# Results for single layers: electron affinity, minimum direct gap and ionisation energy

The table gives electron affinity, minimum direct gap and ionisation energy for 13 single layers, calculated with r2SCAN+rVV10 in VASP. The structures had been relaxed beforehand with PBE+D3(BJ).

```
crystal  electron affinity (eV)  minimum direct gap (eV)  ionisation energy (eV)
WS2                         3.8                      2.1                   5.887
As2S3                       3.8                      2.5                   6.037
GeAsSe                      3.7                      2.2                   5.941
Hf3TeS5                     5.0                      0.4                   5.139
InTe                        3.8                      2.1                   5.740
Sc2Te3                      4.8                      1.3                   5.535
ZrS2                        5.3                      2.0                   6.728
ZrSnS4                      6.3                      1.3                   6.870
SnS2                        5.2                      2.1                   7.080
PbI2                        3.6                      3.3                   6.617
HfSe2                       5.0                      1.8                   5.828
MoSe2                       3.9                      1.7                   5.528
SiGe2P3                     3.9                      2.1                   5.913
```

As a rule, though with exceptions, a crystal with a larger electron affinity here has a smaller minimum direct gap. SnS2 and MoSe2 are an exception. The electron affinity of SnS2, 5.2 eV, exceeds that of MoSe2, 3.9 eV, yet the minimum direct gap of SnS2 is larger: 2.1 eV against 1.7 eV. A further exception is ZrS2 against Sc2Te3. Its electron affinity is larger, 5.3 eV to 4.8 eV, but its minimum direct gap, 2.0 eV, is larger than the 1.3 eV of Sc2Te3. Among the crystals, the 3 that contain tellurium average 1.3 eV in minimum direct gap. The others average 2.1 eV.